Sheets that contain tin: calculated minimum direct gap, ionisation energy, electron affinity and effective electron mass

The minimum direct gap, ionisation energy, electron affinity and effective electron mass of 11 sheets that contain tin were determined by PBE+D3(BJ) calculations in GPAW 26.7.0 and are presented below.

| crystal | form | minimum direct gap (eV) | ionisation energy (eV) | electron affinity (eV) | electron mass (mₑ) |
|---|---|---|---|---|---|
| HgSnSe2 | 2 layers | 1.07 | 5.424 | 4.58 | 0.30 |
| SnSe2 | 4 layers | 0.88 | 5.854 | 5.27 | 0.32 |
| Sn4TeSe4S3 | 2 layers | 0.64 | 5.827 | 5.26 | 0.32 |
| ZrSnS4 | single layer | 0.92 | 6.536 | 6.24 | 0.36 |
| Hf2SnSe3S3 | 2 layers | 0.86 | 5.880 | 5.53 | 0.37 |
| Zr2PtSnS8 | single layer | 1.03 | 6.338 | 5.41 | 0.42 |
| HfSn2Se6 | single layer | 0.86 | 5.815 | 5.51 | 0.42 |
| Hf2SnS6 | 2 layers | 1.56 | 6.534 | 5.51 | 0.45 |
| ZrSnSe3S | single layer | 1.00 | 5.974 | 5.19 | 0.58 |
| TiSn2S6 | single layer | 0.94 | 6.391 | 5.79 | 0.78 |
| ZrSn2S6 | 2 layers | 1.28 | 6.572 | 5.67 | 1.24 |

Among the crystals considered, ZrSn2S6 has the largest effective electron mass (1.24 mₑ), while HgSnSe2 has the smallest (0.30 mₑ). In general, the effective electron mass is larger where the ionisation energy is higher, although the relation is not strict. This tendency is not without exceptions. Although ZrSnS4 has the higher ionisation energy (6.536 eV against 5.974 eV for ZrSnSe3S), its effective electron mass of 0.36 mₑ is smaller than that of ZrSnSe3S, 0.58 mₑ. Hf2SnS6 and ZrSn2S6 are almost identical in ionisation energy, with 6.534 eV and 6.572 eV, but differ markedly in effective electron mass: 0.45 mₑ against 1.24 mₑ. Crystals that contain selenium, 6 in number, show a mean effective electron mass of 0.39 mₑ, whereas the others show a mean of 0.65 mₑ.